# Formation energy and net spin moment per atom for crystals that contain rubidium

These are my PBEsol results from Quantum ESPRESSO 7.5 for 6 crystals that contain rubidium, listing the formation energy and net spin moment per atom of each.

| crystal | structure | formation energy (eV/atom) | net moment per atom (μB) |
|---|---|---|---|
| RbCoF3 | cubic perovskite | −2.1311 | 0.00 |
| RbMnF3 | cubic perovskite | −2.5486 | 0.00 |
| RbKCu2Br3Cl3 | Cm | −1.0628 | 0.03 |
| RbRe2O6 | Fd-3m | −1.7180 | 0.23 |
| RbNaNiF4 | I4mm | −2.2313 | 0.29 |
| CsRbMnHgF6 | P4/nmm | −2.3703 | 0.30 |

I get the highest formation energy for RbKCu2Br3Cl3, −1.0628 eV/atom, and the lowest formation energy for RbMnF3, −2.5486 eV/atom. For these entries the net spin moment per atom and the formation energy look unrelated, at least without a clear trend one way or the other.